We look at 6 crystals of space group Cm that contain nitrogen. The table gives their band gaps. The values were calculated in GPAW 26.7.0 with WC. The atomic positions and cells had already been relaxed with PBEsol. Unlike the other values, the mean atomic mass follows directly from the formula.

```
crystal	band gap (eV)	mean atomic mass (u)
AlGaIn2N4	0.8	48
YGa2N3	1.2	45
CrMoN2	0.0	44
InAlN2	1.2	42
AlGa4BN6	2.6	33
Al3Ga3PN5	0.0	33
```

The mean atomic mass and the band gap show no clear relation in this table.